## Density of states near the Fermi level and formation energy of crystals that contain lanthanum

For 13 crystals that contain lanthanum, the table reports the density of states near the Fermi level and formation energy. These are calculated values: Quantum ESPRESSO was used with LDA throughout. Unlike the other columns, the mean atomic mass was not calculated but taken from the formula of each crystal.

| crystal | structure | mean atomic mass (u) | DOS within 0.2 eV of the Fermi level (states/eV per atom) | formation energy (eV/atom) |
|---|---|---|---|---|
| LaH2 | fluorite | 46.98 | 0.312 | −0.768 |
| La2ScFeO6 | P4/mmm | 47.46 | 0.368 | −3.235 |
| Sr2LaHfO6 | Fm-3m | 58.86 | 0.602 | −3.161 |
| LaMg2 | P6_3/mmc | 62.51 | 0.964 | 0.012 |
| LiLaVAs2 | Pmmm | 69.33 | 0.661 | −0.686 |
| La2NiSi3 | P-6m2 | 70.13 | 0.733 | −0.736 |
| LaFeAsO | P4/nmm | 71.42 | 0.463 | −1.992 |
| LaTiSi | I4_1md | 71.62 | 1.485 | −0.264 |
| LaNiSi | I4_1md | 75.23 | 0.748 | −0.722 |
| SrLaGe4 | P6/mmm | 86.17 | 0.486 | −0.599 |
| La2ScV | Pmm2 | 93.43 | 1.308 | 0.509 |
| LaAuSb2 | P4/nmm | 144.85 | 0.290 | −0.811 |
| LaPb3 | Cu3Au type | 190.13 | 0.652 | −0.526 |

The highest density of states near the Fermi level in the table belongs to LaTiSi, at 1.485 states/eV per atom. The lowest belongs to LaAuSb2, at 0.290 states/eV per atom. The formation energy and the density of states near the Fermi level tend to go together in this table: a higher formation energy usually comes with a higher density of states near the Fermi level. Compare LaH2 with Sr2LaHfO6. Although LaH2 has the higher formation energy (−0.768 eV/atom, against −3.161 eV/atom for Sr2LaHfO6), its density of states near the Fermi level of 0.312 states/eV per atom is lower than the 0.602 states/eV per atom of Sr2LaHfO6.